**Calculated degree of spin polarisation near the Fermi level, maximum atomic spin moment and density of states near the Fermi level, crystals that contain chromium**

We calculate degree of spin polarisation near the Fermi level, maximum atomic spin moment and density of states near the Fermi level for 10 crystals that contain chromium with PBE, running FLEUR, and list the results below. We take the mean atomic mass from the formula, not from the calculations.

| crystal | structure | degree of spin polarisation (%) | max. spin moment of an atom (μB) | mean atomic mass (u) | DOS within 0.2 eV of the Fermi level (states/eV per atom) |
|---|---|---|---|---|---|
| CrCo3 | R-3m | 26.57 | 1.7 | 57 | 1.5 |
| CrN | rock salt | 71.51 | 2.3 | 33 | 1.2 |
| CrC | rock salt | 53.14 | 1.4 | 32 | 1.0 |
| Cr2AsP | P-6m2 | 24.55 | 2.1 | 52 | 0.7 |
| NaCrF3 | Cmcm | 100.00 | 3.4 | 26 | 0.5 |
| ZrHf2Cr2N5 | I4/mmm | 21.12 | 2.5 | 62 | 0.4 |
| La2VCrO6 | P4/mmm | 53.98 | 2.4 | 48 | 0.3 |
| Hf2CrN3 | P-3m1 | 10.28 | 2.0 | 75 | 0.3 |
| Hf3CrN4 | Pm-3m | 14.23 | 3.0 | 80 | 0.3 |
| CrO2 | P4_2/mnm | 100.00 | 1.9 | 28 | 0.2 |

Among these crystals, 3 contain hafnium. Their degree of spin polarisation near the Fermi level averages 15.21 %, while the rest average 61.39 %. We see a general tendency for a higher degree of spin polarisation near the Fermi level to go with a lower mean atomic mass. Compare CrCo3 with Cr2AsP: the degree of spin polarisation near the Fermi level of CrCo3 is higher (26.57 % against 24.55 %), and still its mean atomic mass is higher, at 57 u against 52 u.